Included here are 11 point defects in crystals that contain selenium, each with its maximum gap near the Fermi level and substitution energy. The calculations were carried out in CP2K 2026.2 at the PBEsol level.

```
crystal       crystal structure                             defect  max. gap near the Fermi level (eV)  substitution energy (eV)
Bi2SeO2                  I4/mmm         Au-doped, cell of 25 atoms                                0.55                       3.2
PbSe                  rock salt         Ru-doped, cell of 54 atoms                                0.34                       3.0
ZnCdSeS                     R3m          B-doped, cell of 32 atoms                                0.46                       3.0
La2SeO2                   P-3m1         Hf-doped, cell of 30 atoms                                2.11                       1.6
Ga2BiSe4                 P4/nnc         Zn-doped, cell of 28 atoms                                1.50                       1.1
Mn2SeS                     R-3m          P-doped, cell of 28 atoms                                0.47                       1.0
Mg2HgTe2Se                I-4m2         Cu-doped, cell of 30 atoms                                0.54                       0.8
CdSe                zinc blende         In-doped, cell of 32 atoms                                0.31                       0.6
Cd4Te3Se                  P-43m          I-doped, cell of 32 atoms                                0.50                       0.6
CdAg2SnSe2S2               Fmm2         Br-doped, cell of 32 atoms                                0.44                       0.0
GeSb2Te3Se                    –  Cl-doped, sheet, cell of 28 atoms                                0.65                      -0.5
```

The largest maximum gap near the Fermi level in the table belongs to Hf-doped La2SeO2 (2.11 eV), and the smallest to In-doped CdSe (0.31 eV). No consistent link between maximum gap near the Fermi level and substitution energy is apparent in these data.

The pure elements serve as the source and sink of exchanged atoms, and all defects are neutral.